For 11 crystals that contain iron, the maximum atomic orbital moment and maximum atomic spin moment were calculated with r2SCAN+SOC using VASP 6.6.1, and the results are collected in the following table. Before these calculations, all structures were relaxed with PBEsol.

<table>
<tr><th>crystal</th><th>max. orbital moment of an atom (μB)</th><th>max. spin moment of an atom (μB)</th></tr>
<tr><td>TaFe3 (Cu3Au type)</td><td>0.09</td><td>1.9</td></tr>
<tr><td>FeO (I4/mmm)</td><td>0.07</td><td>3.6</td></tr>
<tr><td>FeCo2Ni (P2/m)</td><td>0.07</td><td>2.9</td></tr>
<tr><td>NbFe3 (Cu3Au type)</td><td>0.07</td><td>1.9</td></tr>
<tr><td>FeNiPt2 (P2/m)</td><td>0.07</td><td>3.2</td></tr>
<tr><td>Fe3Co2 (I4/mmm)</td><td>0.06</td><td>3.0</td></tr>
<tr><td>Mn2FeNi (P2/m)</td><td>0.06</td><td>2.8</td></tr>
<tr><td>FeNiPd2 (P2/m)</td><td>0.05</td><td>3.3</td></tr>
<tr><td>GaFe3Co4 (P4/mmm)</td><td>0.05</td><td>3.0</td></tr>
<tr><td>Fe2CoGe (F-43m)</td><td>0.04</td><td>2.8</td></tr>
<tr><td>FeP (I4/mmm)</td><td>0.03</td><td>2.4</td></tr>
</table>

Within this set, the maximum atomic spin moment and the maximum atomic orbital moment do not follow each other in any clear way.